The following values of minimum direct gap, electron affinity and ionisation energy for 9 films with (110) faces are calculated, not measured. The calculations used PBE+rVV10L as implemented in VASP. These calculations start from structures that had already been relaxed with PBE.

```
crystal       crystal structure                    film  minimum direct gap (eV)  electron affinity (eV)  ionisation energy (eV)
NaLiCl2(110)                  –  8 Å, Li at the surface                      4.5                     2.4                     6.9
NaAgCl2(110)                  –  8 Å, Ag at the surface                      2.4                     4.4                     6.6
NaCl(110)             rock salt                   6.0 Å                      3.9                     2.2                     6.1
TiSnS4(110)                Imma                   5.1 Å                      0.9                     5.2                     6.1
K2IBr(110)               P4/mmm                  14.8 Å                      3.2                     2.1                     5.3
BAs(110)            zinc blende                  20.4 Å                      1.5                     4.8                     5.1
CsI(110)              CsCl type                   6.6 Å                      3.3                     1.7                     5.0
NaLaO2(110)            I4_1/amd                   6.8 Å                      1.9                     1.9                     3.7
BaSrO2(110)              P4/mmm                  13.6 Å                      1.9                     1.3                     3.1
```

- In terms of electron affinity, TiSnS4(110) comes top with 5.2 eV and BaSrO2(110) bottom with 1.3 eV.
- As a rule, though not always, a higher ionisation energy comes with a larger electron affinity.
- NaLiCl2(110) does not follow this pattern: its ionisation energy is higher than that of TiSnS4(110) (6.9 eV against 6.1 eV), yet its electron affinity is smaller (2.4 eV against 5.2 eV).
- Although the ionisation energy is nearly equal for BAs(110) and CsI(110) (5.1 eV against 5.0 eV), their electron affinity differs markedly: 4.8 eV against 1.7 eV.